For 13 antimony-doped crystals that contain sulfur, the distance to the site's neighbours, substitution energy and change in volume per atom were calculated with r2SCAN+D3(BJ), using the unnamed plane-wave code. The table collects the results.

| crystal | crystal structure | defect | mean distance to neighbours (Å) | substitution energy (eV) | change in volume (%) |
|---|---|---|---|---|---|
| TiPdMoS6 | Cm | Sb-doped, cell of 27 atoms | 2.77 | 0.9 | 1.520 |
| NbWSe2S2 | P3m1 | Sb-doped, cell of 24 atoms | 2.94 | 1.7 | 0.737 |
| PtTeS | P-3m1 | Sb-doped, cell of 24 atoms | 2.66 | 0.1 | -0.624 |
| WMoTe2S2 | Cm | Sb-doped, cell of 36 atoms | 2.78 | 4.7 | 2.562 |
| Sn4Se7S | P3m1 | Sb-doped, cell of 36 atoms | 2.90 | 1.9 | -0.499 |
| Bi2S2O | Cmme | Sb-doped, cell of 30 atoms | 2.97 | 2.3 | 2.802 |
| TaS2 | R-3m | Sb-doped, cell of 24 atoms | 2.57 | 3.7 | 3.869 |
| In2SeS | R3m | Sb-doped, cell of 32 atoms | 2.74 | 2.4 | 1.976 |
| In2Ag2Se3S | C2 | Sb-doped, cell of 32 atoms | 2.73 | 2.0 | 1.906 |
| W3MoS8 | P-6m2 | Sb-doped, cell of 36 atoms | 2.77 | 3.1 | 1.819 |
| CdCu2SiS4 | Pmn2_1 | Sb-doped, cell of 32 atoms | 2.50 | 2.8 | 3.300 |
| NbS2 | CdI2 type | Sb-doped, cell of 27 atoms | 2.52 | 2.9 | 2.779 |
| TiS2 | CdI2 type | Sb-doped, cell of 27 atoms | 2.84 | 2.5 | 0.298 |

The change in volume per atom and the substitution energy tend to rise together: a larger change in volume per atom usually comes with a higher substitution energy. The tendency does not hold for Sb-doped Bi2S2O and Sb-doped W3MoS8. The change in volume per atom of Sb-doped Bi2S2O is larger (2.802 % against 1.819 %), but its substitution energy is lower (2.3 eV against 3.1 eV). Averaged over the 3 crystals that contain tungsten, the substitution energy is 3.2 eV. For the remaining crystals it is 2.1 eV.

All defects are taken as neutral. Their energies are given for atoms exchanged with the pure elements.